**Crystals that contain chromium: volume per atom and net spin moment per atom**

So we have 11 crystals that contain chromium. For each, the table shows the volume per atom and net spin moment per atom, calculated with PBE+U. The code was VASP.

```
crystal      structure  volume per atom (Å³)  net moment per atom (μB)
CrAg5F8           R-3m                 17.27                     0.214
BaCr3O7           Pmmn                 15.19                     0.545
Sr5Cr3O10       I4/mmm                 13.92                     0.062
Cr2SbO5       I4_1/amd                 13.84                     0.853
Sr3CrGa2O8        P2_1                 13.06                     0.000
Ba2VCrO6         Fm-3m                 12.70                     0.000
Na2Li3CrF8        R-3m                 12.39                     0.214
Ti2CrFeO6           P1                 11.07                     0.000
Na4VCr3O8         C2/m                 10.82                     0.063
BaCr7O12          Im-3                 10.75                     1.000
Mn3Cr4AgO12       Im-3                 10.42                     1.100
```

What about the volume per atom and the net spin moment per atom? In this table I don't see a clear link between them.